Below are mean nearest-neighbour distance and Fermi velocity for 8 crystals of two elements. All numbers come from PBE calculations run in SIESTA.

| crystal | structure | mean nearest-neighbour distance (Å) | mean Fermi velocity (×10⁵ m/s) |
|---|---|---|---|
| AlMo2 | fluorite | 2.5857 | 3.2 |
| NbCo | CsCl type | 2.6731 | 3.8 |
| TiAl | P-3m1 | 2.7989 | 3.7 |
| Ca3Pb | Cu3Au type | 3.5918 | 2.4 |
| TiW3 | R-3m | 2.7506 | 4.5 |
| Na3In | I4/mmm | 3.4818 | 5.7 |
| LaBi | rock salt | 3.3314 | 5.3 |
| ZrP | rock salt | 2.6439 | 7.7 |

No clear relation between Fermi velocity and mean nearest-neighbour distance shows up in this table. At 3.5918 Å, the mean nearest-neighbour distance of Ca3Pb is the largest in the set, while AlMo2 sits at the bottom with 2.5857 Å.